## Table of minimum optical phonon frequency, mean nearest-neighbour distance and density for crystals that contain platinum

For 10 crystals that contain platinum, the minimum optical phonon frequency, mean nearest-neighbour distance and density were calculated with LDA, using GPAW, and are given below. The mean atomic mass was obtained from the formula of each crystal, not from the calculations.

\begin{tabular}{lrrrrr}
\hline
crystal & structure & min. optical phonon at Γ (cm⁻¹) & mean nearest-neighbour distance (Å) & density (g/cm³) & mean atomic mass (u) \\
\hline
Hg2Pt & P4/mmm & 51.4 & 2.75 & 15.554 & 198.8 \\
TaGaPt2 & Heusler & 33.8 & 2.72 & 17.233 & 160.2 \\
PtPbTeSe & R3m & 33.4 & 2.73 & 10.456 & 152.2 \\
CuPtSn2 & P-3m1 & 99.5 & 2.63 & 11.068 & 124.0 \\
PtSe2 & CdI2 type & 162.0 & 2.50 & 10.198 & 117.7 \\
PtS & P4\_2/mmc & 108.5 & 2.29 & 10.548 & 113.6 \\
TiCu2Pt & Heusler & 163.5 & 2.56 & 11.916 & 92.5 \\
PtS2 & CdI2 type & 294.9 & 2.37 & 8.709 & 86.4 \\
Al2Pt & antifluorite & 241.9 & 2.54 & 8.227 & 83.0 \\
LiPtSi & half-Heusler & 267.5 & 2.44 & 8.529 & 76.7 \\
\hline
\end{tabular}

The mean nearest-neighbour distance tended to follow the mean atomic mass. Crystals whose mean atomic mass was higher generally showed a larger mean nearest-neighbour distance. PtS and Al2Pt went against this. With a mean atomic mass of 113.6 u, PtS exceeded Al2Pt, at 83.0 u, yet the mean nearest-neighbour distance of PtS was 2.29 Å and thus smaller than the 2.54 Å of Al2Pt. No crystal in the table had a mean nearest-neighbour distance above that of Hg2Pt, which was 2.75 Å, or below that of PtS, which was 2.29 Å.